Below you'll find 9 crystals of space group P4mm with their maximum zone-centre phonon frequency without LO shift and minimum optical phonon frequency. These are calculated values. The method was PET-MAD-S 1.6, run in UPET.

```
crystal     max. phonon at Γ, no LO shift (cm⁻¹)  min. optical phonon at Γ (cm⁻¹)
BaTiO3                                     526.8                             −150
HfPbSb2S2                                  279.1                              −74
AlPt2Ir2As                                 459.0                              −26
CsTlHBr                                    822.2                              −26
CuAu2Sn                                    183.8                               41
CsY2AsC                                    356.7                               47
CsTi2PC                                    525.0                               63
Ba2VSbN4                                   842.5                               82
YPd3Ge                                     284.8                               83
```

Knowing the maximum zone-centre phonon frequency without LO shift of a crystal here tells you little about its minimum optical phonon frequency. The maximum zone-centre phonon frequency without LO shift of Ba2VSbN4 is the highest here, 842.5 cm⁻¹. The maximum zone-centre phonon frequency without LO shift of CuAu2Sn is the lowest, 183.8 cm⁻¹. Similar maximum zone-centre phonon frequency without LO shift doesn't mean similar minimum optical phonon frequency here. BaTiO3 and CsTi2PC have 526.8 cm⁻¹ and 525.0 cm⁻¹ for the first, and −150 cm⁻¹ and 63 cm⁻¹ for the second.

A phonon frequency below zero in the table is really an imaginary frequency. That means the structure would not stay in this form.